**Calculated Young's modulus, volume per atom and band gap across crystals of two elements**

Below are calculated Young's modulus, volume per atom and band gap for 10 crystals of two elements. The calculations used PBE+U and ran in VASP.

\begin{tabular}{lrrrr}
\hline
crystal & structure & Young's modulus (GPa) & volume per atom (Å³) & band gap (eV) \\
\hline
WO3 & Cmcm & 169.01 & 14.373 & 1.300 \\
Cu2S & Pn-3m & 9.78 & 20.420 & 2.318 \\
ZnSe & zinc blende & 71.03 & 23.162 & 1.484 \\
CdSe & zinc blende & 40.69 & 29.820 & 0.487 \\
HgSe & zinc blende & 37.36 & 30.828 & 0.000 \\
CuCl & zinc blende & 33.31 & 20.297 & 2.070 \\
CuI & zinc blende & 33.49 & 28.833 & 2.120 \\
CuBr & zinc blende & 31.55 & 23.891 & 1.806 \\
MgSe & zinc blende & 43.72 & 26.898 & 2.541 \\
Cu2O & Pn-3m & 22.84 & 13.090 & 0.793 \\
\hline
\end{tabular}

At the top for Young's modulus stands WO3, with 169.01 GPa. At the bottom stands Cu2S, with 9.78 GPa. Does the volume per atom follow the Young's modulus here? Not in any clear way. CuCl and CuI nearly match in Young's modulus (33.31 GPa and 33.49 GPa). Their volume per atom values, 20.297 Å³ and 28.833 Å³, are far apart.